Calculated birefringence and minimum direct gap for crystals of three elements

We calculated the birefringence and minimum direct gap of 13 crystals of three elements with LDA, using Quantum ESPRESSO, and collected the results in the table below. Structural relaxation had been performed beforehand with PBEsol. Values of the mean atomic mass were taken from the formula of each crystal rather than from the calculations.

```
crystal                    mean atomic mass (u)  birefringence, extraordinary less ordinary index  minimum direct gap (eV)
GaBN2 (P3m1)                              27.14                                              0.09                    3.398
Cs3BrCl2 (P-6m2)                          91.59                                              0.04                    4.181
AlAsO4 (I-4)                              27.65                                              0.01                    4.336
Ca3AsI3 (Pm-3m)                           82.27                                              0.00                    1.120
GaAl3N4 (P-43m)                           25.84                                              0.00                    3.344
CsMgF3 (cubic perovskite)                 42.84                                              0.00                    6.764
Hf5GeN8 (F-43m)                           76.94                                              0.00                    0.767
ScAl3N4 (P3m1)                            22.74                                             -0.01                    2.947
AlBN2 (R3m)                               16.45                                             -0.01                    3.872
SrTiO3 (R3m)                              36.70                                             -0.02                    2.278
LaYO3 (P3m1)                              55.16                                             -0.04                    4.316
HfSnO4 (P-4m2)                            60.20                                             -0.06                    1.984
ZrHfO4 (P-4m2)                            55.62                                             -0.11                    4.324
```

Of the crystals listed, GaBN2 had the highest birefringence (0.09) and ZrHfO4 the lowest (-0.11). We found no systematic connection between the birefringence and the minimum direct gap here.